Calculated values of density of states near the Fermi level, work function and mean nearest-neighbour distance for 7 films that contain copper follow. Method: PBEsol. Program: VASP.

```
crystal	crystal structure	film	DOS within 0.2 eV of the Fermi level (states/eV per atom)	work function (eV)	mean nearest-neighbour distance (Å)
CrCuSe2(11-20)	R3m	5.5 Å	0.45	5.0	2.36
Ti2Cu(001)	I4/mmm	21.2 Å	1.15	4.1	2.66
CuBi(10-10)	NiAs type	7.5 Å	0.31	3.9	2.61
YCu(110)	CsCl type	9.7 Å	0.83	3.3	2.80
AlCu3Sn(001)	–	8 Å, Sn at the surface	0.30	4.4	2.45
CuAu3Sn4(100)	C2/m	5.4 Å	0.48	4.6	2.65
AlCu(11-20)	R-3m	9.6 Å	0.39	4.4	2.53
```

Where the mean nearest-neighbour distance is larger, the density of states near the Fermi level is mostly higher as well. CuBi(10-10) and CrCuSe2(11-20) run against the tendency. CuBi(10-10) has the larger mean nearest-neighbour distance, 2.61 Å against 2.36 Å, yet the lower density of states near the Fermi level, 0.31 states/eV per atom against 0.45 states/eV per atom. The highest density of states near the Fermi level belongs to Ti2Cu(001) (1.15 states/eV per atom), the lowest density of states near the Fermi level to AlCu3Sn(001) (0.30 states/eV per atom). Similar mean nearest-neighbour distance does not imply similar density of states near the Fermi level: Ti2Cu(001) and CuAu3Sn4(100) have 2.66 Å and 2.65 Å but 1.15 states/eV per atom and 0.48 states/eV per atom.